### Calculated work function and mean nearest-neighbour distance for films with (001) faces

Below are the work function and mean nearest-neighbour distance for 13 films with (001) faces. All values were calculated with LDA using CP2K.

```
crystal	crystal structure	film	work function (eV)	mean nearest-neighbour distance (Å)
In3Sn2(001)	–	11 Å, Sn at the surface	4.5	3.24
In5As3P2(001)	–	14 Å, P at the surface	4.8	2.69
AlIn2As3(001)	–	8 Å, In at the surface	4.5	2.65
MoSiGe(001)	–	8 Å, Ge at the surface	4.5	2.56
Al2GaAs3(001)	Immm	16.8 Å	4.7	2.55
TiSi2(001)	Cmcm	3.6 Å	4.5	2.42
GaAlP2(001)	Pmmn	7.2 Å	5.3	2.42
CuSe2(001)	Pa-3	12.1 Å	5.1	2.40
CoGe(001)	P2_13	4.6 Å	4.6	2.29
Ni4Si3Ge(001)	–	11 Å, Ge at the surface	4.4	2.25
ScN(001)	–	11 Å, Sc at the surface	4.0	2.15
Ti2N(001)	I4_1/amd	4.4 Å	3.6	2.06
NiB(001)	Cmcm	8.9 Å	5.4	1.90
```

In3Sn2(001) has the largest mean nearest-neighbour distance in the table, 3.24 Å, and NiB(001) the smallest, 1.90 Å. For these crystals, the work function does not follow the mean nearest-neighbour distance in any clear way.